Formation energy and lattice parameter a calculated for crystals of space group P3m1

optB88-vdW calculations with CP2K were performed for 14 crystals of space group P3m1, and the resulting formation energy and lattice parameter a are given in the table.

```
crystal	formation energy (eV/atom)	a (Å)
Zr2NbCN2	-1.4971	3.2487
HfTa2CN2	-1.3198	3.1614
HfNb2CN2	-1.3062	3.1700
Al3Ga2InN6	-1.0196	3.2248
WMoSe2S2	-0.8403	3.2656
NbWSe3S	-0.7905	3.3795
HfWTe3S	-0.6398	3.6735
ZrNb3Al2C2	-0.6307	3.1674
CdSiN2	-0.2051	3.1523
AlGaInSb3	-0.1727	4.5148
Zr4Ge3Sn	-0.0301	3.6397
SiGe7C8	0.6798	3.0250
SiSn7C8	1.0972	3.2666
SiPb7C8	1.4222	3.3333
```

No clear relation between formation energy and lattice parameter a is apparent in this set. A mean formation energy of 0.7485 eV/atom is found for the 4 crystals that contain silicon, and of -0.8247 eV/atom for the others. The series SiGe7C8 0.6798 eV/atom, SiSn7C8 1.0972 eV/atom, SiPb7C8 1.4222 eV/atom shows the formation energy growing at each step as one element is replaced by the next heavier member of its group. The formation energies range from -1.4971 eV/atom for Zr2NbCN2 to 1.4222 eV/atom for SiPb7C8.